## Overview of surface energy and mean nearest-neighbour distance in films that contain zirconium

Values of surface energy and mean nearest-neighbour distance were calculated for 11 films that contain zirconium using PET-MAD-S 1.6 in UPET 0.3.1 and are tabulated here.

```json
[
  {"crystal": "ZrTiSn2(100)", "crystal structure": "Pmn2_1", "film": "4.2 Å", "surface energy (J/m²)": 1.16, "mean nearest-neighbour distance (Å)": 2.85},
  {"crystal": "Zr2Al(101)", "crystal structure": "I4/mcm", "film": "8.5 Å", "surface energy (J/m²)": 1.76, "mean nearest-neighbour distance (Å)": 2.83},
  {"crystal": "ZrHfCu(100)", "crystal structure": "I4mm", "film": "6.3 Å", "surface energy (J/m²)": 2.12, "mean nearest-neighbour distance (Å)": 2.74},
  {"crystal": "ZrAs2(010)", "crystal structure": "Pnma", "film": "5.5 Å", "surface energy (J/m²)": 1.31, "mean nearest-neighbour distance (Å)": 2.63},
  {"crystal": "Zr2SiGe(100)", "crystal structure": "Pmn2_1", "film": "9.6 Å", "surface energy (J/m²)": 1.77, "mean nearest-neighbour distance (Å)": 2.61},
  {"crystal": "ZrCuSiAs(100)", "crystal structure": "P4/nmm", "film": "3.6 Å", "surface energy (J/m²)": 1.41, "mean nearest-neighbour distance (Å)": 2.46},
  {"crystal": "ZrHfN2(110)", "crystal structure": "P4/mmm", "film": "6.8 Å", "surface energy (J/m²)": 1.44, "mean nearest-neighbour distance (Å)": 2.22},
  {"crystal": "Zr2TiNbN4(010)", "crystal structure": "C2/m", "film": "6.3 Å", "surface energy (J/m²)": 2.67, "mean nearest-neighbour distance (Å)": 2.08},
  {"crystal": "ZrHfO4(010)", "crystal structure": "Pmmn", "film": "7.2 Å", "surface energy (J/m²)": 1.23, "mean nearest-neighbour distance (Å)": 2.02},
  {"crystal": "ZrWN2O2(010)", "crystal structure": "Pc", "film": "15.3 Å", "surface energy (J/m²)": 0.60, "mean nearest-neighbour distance (Å)": 1.92},
  {"crystal": "ZrTiO4(001)", "crystal structure": "C2/m", "film": "19.4 Å", "surface energy (J/m²)": 1.33, "mean nearest-neighbour distance (Å)": 1.90}
]
```

Of the crystals in the table, ZrTiSn2(100) has the largest mean nearest-neighbour distance, at 2.85 Å, and ZrTiO4(001) has the smallest mean nearest-neighbour distance, at 1.90 Å. In this set, the surface energy does not follow the mean nearest-neighbour distance in any clear way.